# Band gap and net spin moment per atom for a set of crystals of three elements

Listed: band gap and net spin moment per atom of 14 crystals of three elements, computed with PBEsol+U in VASP. The crystal structures had been relaxed with a different method, r2SCAN, before these calculations. The mean atomic mass column is fixed by composition and is not a result of the calculations.

```
crystal                    band gap (eV)  mean atomic mass (u)  net moment per atom (μB)
V2WO6 (P4_2/mnm)                    0.00                    42                     0.444
TiCoF6 (P4/mmm)                     0.00                    28                     0.375
Li2CuO2 (Immm)                      0.83                    22                     0.200
MnCO3 (R-3c)                        3.86                    23                     0.000
BiFeO3 (R3c)                        2.44                    63                     0.000
MnTlF3 (cubic perovskite)           3.28                    63                     0.000
RbFeF4 (P4/mmm)                     3.39                    36                     0.000
TiCoO3 (R-3)                        2.56                    31                     0.605
La2MoO2 (I4/mmm)                    0.00                    81                     0.975
MnNi2O4 (spinel)                    0.00                    34                     1.000
K2MnS2 (Ibam)                       1.99                    39                     1.000
MgNi2O4 (spinel)                    0.00                    29                     0.286
RbMnF3 (cubic perovskite)           4.09                    39                     0.000
NiCuO2 (R-3m)                       0.00                    39                     0.250
```

A tendency is seen: as the net spin moment per atom rises, the band gap mostly falls. The trend is not followed by K2MnS2 and TiCoF6. The net spin moment per atom of K2MnS2 is larger (1.000 μB, against 0.375 μB for TiCoF6), while the band gap of K2MnS2, at 1.99 eV, is larger than the 0.00 eV of TiCoF6. Averaged over the 4 crystals that contain fluorine, the net spin moment per atom is 0.094 μB. Over the remaining crystals it is 0.476 μB.